We look at 16 crystals that contain barium. Their minimum direct gaps were calculated with GLLB-SC. The code was GPAW 26.7.0. Before these calculations, the structures had been relaxed with r2SCAN. The mean atomic mass does not depend on the method. It follows from the formula.

```
crystal                minimum direct gap (eV)  mean atomic mass (u)
BaZnF4 (Cmc2_1)                          8.363                  46.5
KBaI3 (P4/mbm)                           6.772                 111.4
BaCSNCl (P2_1/m)                         6.644                  46.2
BaHf2SnO6 (Pmm2)                         5.161                  70.9
Ba2MgWO6 (Fm-3m)                         5.093                  57.9
BaSrHfTiO6 (Cm)                          4.783                  54.7
Ba2BiSbO6 (R-3)                          4.303                  70.1
BaSe (rock salt)                         4.255                 108.2
Ba2SrTi3O9 (P4/mmm)                      3.885                  43.3
Ba2CdS3 (Pnma)                           3.871                  80.5
Ba2NCl (R-3m)                            2.760                  81.0
BaCaMg4P4 (P2/m)                         2.655                  39.9
BaCu2S2 (I4/mmm)                         2.063                  65.7
BaSbH (R3m)                              1.806                  86.7
BaSrGe (half-Heusler)                    0.800                  99.2
BaZnAsF (P4/nmm)                         0.509                  74.2
```

The minimum direct gap ranges from 0.509 eV for BaZnAsF to 8.363 eV for BaZnF4. In this table, mean atomic mass and minimum direct gap show no clear relation.

These results say nothing about whether each crystal can be made. Some of them exist only on paper.